For 7 crystals of space group Amm2 that contain fluorine, the minimum optical phonon frequency, volume per atom and maximum zone-centre phonon frequency without LO shift were calculated with PET-MAD-S 1.6 in UPET 0.3.1 and collected in the table below.

```
crystal   min. optical phonon at Γ (cm⁻¹)  volume per atom (Å³)  max. phonon at Γ, no LO shift (cm⁻¹)
MgCuH3F                               120                   9.5                               1437.22
MgZnH3F                                84                   9.9                               1519.08
NaLiB2F8                              −29                  10.9                               1084.28
MgCdH3F                                93                  11.5                               1439.68
VTlF8                                  38                  13.3                                768.02
TlSbF8                                 20                  13.8                                723.51
PSe2F                                −482                  28.3                                824.86
```

A larger volume per atom tended to go with a lower minimum optical phonon frequency in this table. An example that did not follow was VTlF8 against NaLiB2F8. The volume per atom was 13.3 Å³ for VTlF8 and 10.9 Å³ for NaLiB2F8, yet the minimum optical phonon frequency of VTlF8 (38 cm⁻¹) was higher than that of NaLiB2F8 (−29 cm⁻¹). Of the crystals in the table, 3 contain hydrogen. Their mean volume per atom was 10.3 Å³, against 16.6 Å³ for the others. In the phonon table, imaginary frequencies were written with a negative sign, and any such entry showed that the structure was unstable in this form. Calculations of this kind do not show whether a crystal can be made, and some of the crystals here exist only on paper.